Crystals that contain cobalt: density and formation energy

For 15 crystals that contain cobalt, density and formation energy as calculated with HSE06 using the unnamed code. Mean atomic mass follows from the formula, not from the calculations.

| crystal | density (g/cm³) | mean atomic mass (u) | formation energy (eV/atom) |
|---|---|---|---|
| Hf2Co4Si3Ge (Amm2) | 9.402 | 75.0 | -0.5288 |
| CoMo (Pmma) | 10.368 | 77.4 | 0.4827 |
| In8CoCuPd2 (I4/mmm) | 8.256 | 104.5 | -0.2266 |
| CoW (Pmma) | 15.922 | 121.4 | 0.5100 |
| TiAl5Co (P4/mmm) | 3.831 | 34.5 | -0.3993 |
| Al3Co (P6_3/mmc) | 4.261 | 35.0 | -0.3060 |
| Ta3Nb3Co4Cu2 (I4/mmm) | 11.519 | 98.7 | 0.2207 |
| MnCoPtGe (F-43m) | 11.329 | 95.4 | -0.5797 |
| CoCuAgSn (Pmmm) | 9.725 | 87.3 | 0.3337 |
| ZrCoO3 (R-3) | 5.658 | 39.6 | -2.6878 |
| Co2Sn3Pb (Fmm2) | 10.297 | 113.5 | 0.2799 |
| Ta3Co2Cu (P4/mmm) | 14.139 | 120.7 | 0.2250 |
| CoPtF6 (R-3) | 5.871 | 46.0 | -1.9012 |
| CoNiSi2 (Pmc2_1) | 6.236 | 43.4 | -0.4395 |
| Ta2NbCo2Cu (I4/mmm) | 12.369 | 106.0 | 0.2111 |

CoW has the highest density (15.922 g/cm³), and TiAl5Co has the lowest density (3.831 g/cm³). On the whole, the higher the mean atomic mass, the higher the density. An exception is In8CoCuPd2: its mean atomic mass is higher than that of CoMo (104.5 u against 77.4 u), yet its density is lower (8.256 g/cm³ against 10.368 g/cm³). More room per atom (21.0 Å³ for In8CoCuPd2, 12.4 Å³ for CoMo) makes In8CoCuPd2 the less dense crystal, even with heavier atoms. The 3 crystals that contain tantalum have a mean density of 12.676 g/cm³, the others 8.430 g/cm³.